Table of lattice parameter a and maximum zone-centre phonon frequency without LO shift for crystals of space group Pn-3m

For 8 crystals of space group Pn-3m I calculated the lattice parameter a and maximum zone-centre phonon frequency without LO shift with WC, using SIESTA, and collected the results below.

```
crystal  a (Å)  max. phonon at Γ, no LO shift (cm⁻¹)
Au2S      5.25                                418.02
Cu2O      4.24                                660.32
Cu2S      4.90                                457.55
Ag2O      4.73                                568.11
Ag2S      5.37                                384.73
In2O      5.09                                320.02
Li2O      4.17                                745.01
Na2O      5.00                                438.42
```

Maximum zone-centre phonon frequency without LO shift and lattice parameter a tend to move in opposite directions here. The crystals with a higher maximum zone-centre phonon frequency without LO shift mostly show a smaller lattice parameter a. This does not hold for Au2S and In2O, though: the maximum zone-centre phonon frequency without LO shift of Au2S is higher (418.02 cm⁻¹ compared with 320.02 cm⁻¹), yet its lattice parameter a is larger than that of In2O (5.25 Å compared with 5.09 Å). The series Cu2S 457.55 cm⁻¹, Ag2S 384.73 cm⁻¹, Au2S 418.02 cm⁻¹ swaps one element for the next one down the group, but the maximum zone-centre phonon frequency without LO shift follows no steady trend. For the 3 crystals that contain sulfur, the maximum zone-centre phonon frequency without LO shift averages 420.10 cm⁻¹. The others average 546.38 cm⁻¹.